# Results for crystals of two elements: minimum optical phonon frequency and density of states near the Fermi level

The table lists the minimum optical phonon frequency and density of states near the Fermi level of 11 crystals of two elements, calculated with vdW-DF-C09 in SIESTA 5.4.2.

```
crystal  structure  min. optical phonon at Γ (cm⁻¹)  DOS within 0.2 eV of the Fermi level (states/eV per atom)
TaTe2     P6_3/mmc                             29.9                                                      0.938
CuO       wurtzite                             66.3                                                      1.092
CoSe     NiAs type                            100.0                                                      1.052
NbTe2    CdI2 type                            113.5                                                      0.673
MnTe     NiAs type                            130.6                                                      0.860
SiGe     NiAs type                            130.9                                                      0.357
IrO2        rutile                            152.3                                                      0.473
NbS2     CdI2 type                            228.3                                                      0.553
TiS      NiAs type                            249.5                                                      0.543
NiSi2     fluorite                            303.4                                                      0.291
NbP        WC type                            341.6                                                      0.267
```

- On the whole, the minimum optical phonon frequency falls as the density of states near the Fermi level rises, though not in every case.
- A counterexample is NbS2, whose density of states near the Fermi level of 0.553 states/eV per atom is higher than the 0.357 states/eV per atom of SiGe, while its minimum optical phonon frequency, 228.3 cm⁻¹, is higher than the 130.9 cm⁻¹ found for SiGe.
- In the table, the highest density of states near the Fermi level belongs to CuO (1.092 states/eV per atom) and the lowest density of states near the Fermi level to NbP (0.267 states/eV per atom).